## Point defects in crystals that contain strontium: maximum gap near the Fermi level, maximum atomic spin moment and substitution energy

We consider here 8 point defects in crystals that contain strontium, whose maximum gap near the Fermi level, maximum atomic spin moment and substitution energy were computed with PBE in Quantum ESPRESSO 7.5 and are listed in the table that follows.

| crystal | crystal structure | defect | max. gap near the Fermi level (eV) | max. spin moment of an atom (μB) | substitution energy (eV) |
|---|---|---|---|---|---|
| Sr2LaFeO6 | R-3 | K-doped, cell of 30 atoms | 0.688 | 2.328 | 3.943 |
| SrTiO3 | P4mm | Bi-doped, cell of 30 atoms | 1.217 | 0.121 | 8.425 |
| Sr2TaGaO6 | I4/m | N-doped, cell of 40 atoms | 3.485 | 0.474 | 5.209 |
| Sr2HfTiO6 | I4/m | N-doped, cell of 40 atoms | 1.592 | 0.555 | 5.276 |
| KSrVO4 | Pnma | Y-doped, cell of 28 atoms | 3.593 | 0.365 | 0.351 |
| BaSrTi2O6 | P4mm | P-doped, cell of 40 atoms | 0.949 | 0.307 | 7.448 |
| Sr3Ti2SnO9 | P4/mmm | N-doped, cell of 30 atoms | 1.318 | 0.479 | 5.128 |
| SrMgF4 | Cmc2_1 | Li-doped, cell of 24 atoms | 6.833 | 0.218 | 5.310 |

On the whole, crystals with a higher substitution energy have a smaller maximum atomic spin moment, though the tendency is not without exceptions. The tendency does not hold for N-doped Sr2HfTiO6 and Y-doped KSrVO4. Although the substitution energy of N-doped Sr2HfTiO6 is higher (5.276 eV as against 0.351 eV), its maximum atomic spin moment of 0.555 μB is larger than the 0.365 μB of Y-doped KSrVO4.